This page collects density of states near the Fermi level and distance to the site's neighbours for 10 point defects in crystals that contain tungsten. All values come from PBE calculations in the unnamed plane-wave code.

```
crystal    crystal structure                                                             defect  DOS within 0.4 eV of the Fermi level (states/eV per atom)  mean distance to neighbours (Å)
W3MoSi8                 Cmmm                                         As-doped, cell of 36 atoms                                                       0.16                            2.665
Al5W                  P6_322                                         Cd-doped, cell of 36 atoms                                                       0.19                            2.842
TaWN2                   Pmm2                                          C-doped, cell of 24 atoms                                                       0.36                            2.228
TaWO4                   Cmmm                                                           3.12% Br                                                       0.44                            2.377
V2W5N7                  Amm2                                                            14.3% C                                                       0.45                            2.181
IrWO4                 I4_1md                                                           12.5% Sb                                                       0.48                            2.213
VW2N3                   Amm2                                                             10% Sn                                                       0.48                            2.343
W2B                   I4/mcm  Ti-doped, −2% biaxial strain in the (001) plane, cell of 24 atoms                                                       0.51                            2.751
ZrHfTi2W8               P3m1                                                           16.7% Nb                                                       0.58                            3.156
NbVW2                   P2/m                                                             25% Re                                                       0.64                            2.731
```

For distance to the site's neighbours, the values run between 2.181 Å for V2W5N7 with 14.3% C and 3.156 Å for ZrHfTi2W8 with 16.7% Nb. In this table, distance to the site's neighbours and density of states near the Fermi level show no clear relation.